### Calculated band gap and formation energy of crystals that contain bromine

Calculations with PBEsol in VASP gave the band gap and formation energy of the 12 crystals that contain bromine shown below. Measured band gaps are usually larger than those obtained with PBEsol.

| crystal | band gap (eV) | formation energy (eV/atom) |
|---|---|---|
| Cs2ScCuBr6 (P4/mmm) | 0.0 | -1.562 |
| Cs2CdHgBr6 (Fm-3m) | 0.0 | -1.251 |
| Li3Ag3BrCl5 (P3m1) | 1.4 | -1.125 |
| LiAgBrCl (P3m1) | 2.1 | -1.055 |
| Cs2GeI5Br (I4mm) | 0.0 | -1.054 |
| Na2Ge2Br3Cl3 (P-4m2) | 0.2 | -1.039 |
| Rb5PBr2 (P4/mmm) | 0.6 | -0.880 |
| Cu2H3BrO3 (R-3m) | 0.0 | -0.794 |
| K4PBr (R-3m) | 0.0 | -0.727 |
| BaFe2P2Br2 (C2/m) | 0.0 | -0.564 |
| Zn2AsBr (P2) | 0.4 | -0.344 |
| AgHgBr2 (R3m) | 0.0 | -0.234 |

No clear relation between band gap and formation energy is apparent in this table. Crystals that contain caesium, 3 in number, show a mean formation energy of -1.289 eV/atom, while the others show -0.751 eV/atom. At the two ends of the range in formation energy stand AgHgBr2, with -0.234 eV/atom, and Cs2ScCuBr6, with -1.562 eV/atom.